Scope: 10 point defects in crystals that contain cadmium. Quantities: outward shift of the neighbours, density of states near the Fermi level and maximum shift of a host atom. Method: r2SCAN, run in VASP.

```
crystal   crystal structure                                      defect  mean outward shift of neighbours (Å)  DOS within 0.4 eV of the Fermi level (states/eV per atom)  max. shift of a host atom (Å)
CaCd3O4              P4/mmm                Ca vacancy, cell of 31 atoms                                 0.136                                                        0.6                            0.2
Li2CdGe             Heusler         Cd-on-Li antisite, cell of 32 atoms                                 0.129                                                        0.2                            0.2
CdSnB4                 Pmmm         Sn-on-Cd antisite, cell of 24 atoms                                 0.023                                                        0.3                            0.0
SrCd2Sb2              P-3m1         Cd-on-Sb antisite, cell of 30 atoms                                -0.008                                                        0.2                            0.3
Ti2Cd                I4/mmm                Ti vacancy, cell of 26 atoms                                -0.026                                                        0.8                            0.1
Mg3CdCu8              P-4m2  Cu vacancy (site 1 of 2), cell of 23 atoms                                -0.032                                                        0.4                            0.0
Zn5Cd                 P-6m2  Zn vacancy (site 2 of 3), cell of 23 atoms                                -0.076                                                        0.3                            0.3
CdAg              CsCl type                Ag vacancy, cell of 31 atoms                                -0.112                                                        0.3                            0.1
CdSnTeSe                R3m                Se vacancy, cell of 27 atoms                                -0.157                                                        0.1                            0.6
Na2CdPb               F-43m                Cd vacancy, cell of 31 atoms                                -0.239                                                        0.2                            0.5
```

Crystals with a larger maximum shift of a host atom mostly have a lower density of states near the Fermi level. Compare the Ca vacancy in CaCd3O4 and the Sn-on-Cd antisite in CdSnB4. The maximum shift of a host atom is 0.2 Å for the Ca vacancy in CaCd3O4 and 0.0 Å for the Sn-on-Cd antisite in CdSnB4, and the density of states near the Fermi level is 0.6 states/eV per atom for the Ca vacancy in CaCd3O4 and 0.3 states/eV per atom for the Sn-on-Cd antisite in CdSnB4. The crystal with the larger maximum shift of a host atom thus has the higher density of states near the Fermi level, against the tendency.